### Calculated minimum direct gaps for crystals that contain oxygen

This file holds minimum direct gaps for 6 crystals that contain oxygen. The values come from r2SCAN calculations run in Quantum ESPRESSO 7.5. The structures used here come from an earlier relaxation with PBEsol. Note on mean atomic mass: it is derived from the formula alone.

| crystal | structure | minimum direct gap (eV) | mean atomic mass (u) |
|---|---|---|---|
| Li3VO4 | Pmn2_1 | 4.585 | 17 |
| TiO2 | P3_121 | 4.122 | 27 |
| Ba2HfTiO6 | Amm2 | 3.498 | 60 |
| RbNbO3 | Amm2 | 3.426 | 45 |
| TiO2 | I4_1/amd | 3.038 | 27 |
| BaSrPdO3 | Imm2 | 0.957 | 63 |

The largest minimum direct gap belongs to Li3VO4 (4.585 eV). The smallest minimum direct gap belongs to BaSrPdO3 (0.957 eV). Sorting by minimum direct gap roughly reverses the order by mean atomic mass. Crystals with a larger minimum direct gap mostly have a lower mean atomic mass. Compare Ba2HfTiO6 and TiO2 (I4_1/amd). Ba2HfTiO6 has the larger minimum direct gap, 3.498 eV against 3.038 eV. But its mean atomic mass is higher, 60 u against 27 u.